Calculated maximum atomic spin moment, degree of spin polarisation near the Fermi level and density of states near the Fermi level of crystals of space group R-3m

For 7 crystals of space group R-3m, the maximum atomic spin moment, degree of spin polarisation near the Fermi level and density of states near the Fermi level given in the table were obtained from WC calculations performed with FLEUR. The crystal structures used in these calculations had previously been relaxed at the PBE level.

```
crystal     max. spin moment of an atom (μB)  degree of spin polarisation (%)  DOS within 0.2 eV of the Fermi level (states/eV per atom)
FeRu                                   2.013                             3.04                                                      1.254
Al4CoNi2Ru                             0.690                            10.42                                                      0.513
Fe4Ni2Cu                               2.708                            66.98                                                      1.054
Fe4Ni2Pt                               2.795                            71.46                                                      1.102
CoPd                                   1.962                            75.42                                                      1.171
MgFeO2                                 3.558                           100.00                                                      0.437
MnCoO2                                 4.217                           100.00                                                      0.961
```

In general, a higher degree of spin polarisation near the Fermi level goes along with a larger maximum atomic spin moment in this set. Not all pairs follow the trend. For CoPd, the degree of spin polarisation near the Fermi level is higher than for Fe4Ni2Cu (75.42 % against 66.98 %), while the maximum atomic spin moment of CoPd (1.962 μB) is smaller than that of Fe4Ni2Cu (2.708 μB).